**Band gap, effective electron mass and mean nearest-neighbour distance across a set of crystals of four elements**

The entries of the following table give the band gap, effective electron mass and mean nearest-neighbour distance of 9 crystals of four elements, as computed with PBE in VASP 6.6.1.

```
crystal      structure  band gap (eV)  electron mass (mₑ)  mean nearest-neighbour distance (Å)
CsRbCl2O6          R3m          5.416                 1.7                                1.840
SrMg2CdH8        P-3m1          1.789                 0.4                                1.984
Zr4SN4O             Cm          2.012                 0.7                                2.100
HfCd2PbO6         I4/m          0.628                 0.2                                2.141
LaHf2CuO6       P4/mmm          0.802                 0.4                                2.202
Al2In3As2P3        R3m          0.496                 0.1                                2.505
Cd3PbTe2Se2         Pm          0.971                 0.3                                2.772
Ca4TeCI2          C2/m          0.904                 0.5                                2.797
CsPbI2Cl        P4/mmm          1.551                 0.2                                3.287
```

Of the crystals listed, CsRbCl2O6 has the largest band gap (5.416 eV), while the smallest band gap belongs to Al2In3As2P3 (0.496 eV). Sorting the crystals by effective electron mass reveals a general tendency for the band gap to be larger where the effective electron mass is larger. The trend does not hold for every pair. For LaHf2CuO6 the effective electron mass is 0.4 mₑ, larger than the 0.2 mₑ of CsPbI2Cl, but the band gap of LaHf2CuO6 is 0.802 eV, which is smaller than the 1.551 eV found for CsPbI2Cl. Band gaps calculated with PBE are usually smaller than the measured ones.